**Single layers, calculated work function and minimum direct gap**

The table holds work function and minimum direct gap for 6 single layers. The values come from PBEsol calculations run in VASP 6.6.1.

```
crystal    work function (eV)  minimum direct gap (eV)
Sn2Te3Se                  5.1                      0.6
Mo3Se2S4                  5.2                      1.7
InBiTeSe2                 5.8                      1.1
BSb                       3.9                      0.3
Ta2MoS6                   6.0                      0.2
W3MoTe8                   4.5                      1.2
```

Work function ranges from 3.9 eV for BSb to 6.0 eV for Ta2MoS6. No clear link between minimum direct gap and work function appears here.